## Elastic constant C12, mean nearest-neighbour distance and elastic constant C33 across crystals that contain titanium

What we had here were 9 crystals that contain titanium, and for each of them we calculated the elastic constant C12, mean nearest-neighbour distance and elastic constant C33 with SevenNet-0, using SevenNet.

```
crystal               C12 (GPa)  mean nearest-neighbour distance (Å)  C33 (GPa)
Ti2Ta2NbIr5 (P4/mmm)     225.79                                2.766        345
Ti3Ta3Si2C4 (P3m1)       142.39                                2.243        288
TiNbPb2O6 (P4/mmm)       134.96                                2.162        285
TiAl2CoNi2 (P3m1)        153.53                                2.462        273
LaTiSeO2 (P4/mmm)        180.13                                2.299        193
TiCrPb2O6 (P4/mmm)       138.17                                2.116        193
Ti5Pt5Si2Ge3 (R3m)       134.09                                2.559        180
Ti2FeNiO6 (R3)           122.79                                1.924        172
TiAl8CoCu2 (P422)        109.76                                2.505        101
```

On the whole, elastic constant C33 and elastic constant C12 moved together here. Where the elastic constant C33 was higher, the elastic constant C12 was mostly higher. One exception was TiNbPb2O6 against LaTiSeO2. TiNbPb2O6 had the higher elastic constant C33 (285 GPa against 193 GPa), yet its elastic constant C12 was lower, 134.96 GPa against 180.13 GPa. For elastic constant C33, the range ran from 101 GPa for TiAl8CoCu2 up to 345 GPa for Ti2Ta2NbIr5.